### Maximum gap near the Fermi level and defect formation energy across gallium vacancies in crystals that contain phosphorus

Calculated maximum gap near the Fermi level and defect formation energy for 8 gallium vacancies in crystals that contain phosphorus follow. Method: PBE, program: Quantum ESPRESSO.

```
crystal,crystal structure,defect,max. gap near the Fermi level (eV),defect formation energy (eV)
GaInP2,P-4m2,"Ga vacancy, cell of 31 atoms",0.84,4.32
GaIn3P4,P-4m2,"Ga vacancy, +1.6% biaxial strain in the (001) plane, cell of 31 atoms",0.51,4.06
Ga3InP4,R3m,"Ga vacancy (site 3 of 3), cell of 31 atoms",0.74,4.04
Al2Ga3AsP4,Imm2,"Ga vacancy (next to 2 As and 2 P), cell of 29 atoms",1.06,3.86
GaInAsP,R3m,"Ga vacancy, cell of 27 atoms",0.40,3.63
GaP,R-3m,"Ga vacancy, cell of 27 atoms",0.36,2.79
GaB3P4,P-43m,"Ga vacancy, cell of 31 atoms",0.28,2.58
Al2Ga4Sb3P3,P-4m2,"Ga vacancy (site 1 of 2), cell of 23 atoms",0.36,2.35
```

Crystals with a larger maximum gap near the Fermi level mostly have a higher defect formation energy as well. The tendency does not hold for the Ga vacancy in Al2Ga3AsP4 and the Ga vacancy in GaIn3P4. Despite a larger maximum gap near the Fermi level (1.06 eV against 0.51 eV), the Ga vacancy in Al2Ga3AsP4 has a lower defect formation energy, 3.86 eV against 4.06 eV.

Defect formation energy is highest for the Ga vacancy in GaInP2, at 4.32 eV, and lowest for the Ga vacancy in Al2Ga4Sb3P3, at 2.35 eV. For the 4 crystals that contain indium, the mean defect formation energy comes to 4.01 eV. The other crystals give 2.90 eV.

Defects are neutral, and the pure elements serve as the source and sink for exchanged atoms.